The table below lists the band gap, mean nearest-neighbour distance and maximum atomic spin moment of 8 crystals that contain lithium, all calculated with AM05 in VASP 6.6.1.

| crystal | band gap (eV) | mean nearest-neighbour distance (Å) | max. spin moment of an atom (μB) |
|---|---|---|---|
| K2LiFeH6 (P4/mmm) | 0.00 | 1.910 | 2.05 |
| LiMn2S4 (spinel) | 0.00 | 2.315 | 2.47 |
| Li2MnN2 (P-3m1) | 0.20 | 1.936 | 2.78 |
| LiTl2FeF6 (P-3m1) | 1.31 | 2.163 | 4.10 |
| K2LiFeF6 (P-3m1) | 1.27 | 2.143 | 4.11 |
| Rb2LiFeF6 (P-3m1) | 1.32 | 2.169 | 4.11 |
| Cs2LiFeF6 (P-3m1) | 1.37 | 2.204 | 4.11 |
| Na2LiFeF6 (P-3m1) | 1.30 | 2.042 | 4.12 |

The maximum atomic spin moment ranges from 2.05 μB for K2LiFeH6 to 4.12 μB for Na2LiFeF6. Crystals with a larger band gap mostly have a larger maximum atomic spin moment as well, although this is a tendency rather than a strict rule. A counterexample is found in LiTl2FeF6 and K2LiFeF6: 1.31 eV against 1.27 eV in band gap, so LiTl2FeF6 has the larger band gap, but 4.10 μB against 4.11 μB in maximum atomic spin moment, so its maximum atomic spin moment is smaller. Averaged over the 5 crystals that contain fluorine, the maximum atomic spin moment is 4.11 μB. For the remaining crystals the average is 2.43 μB.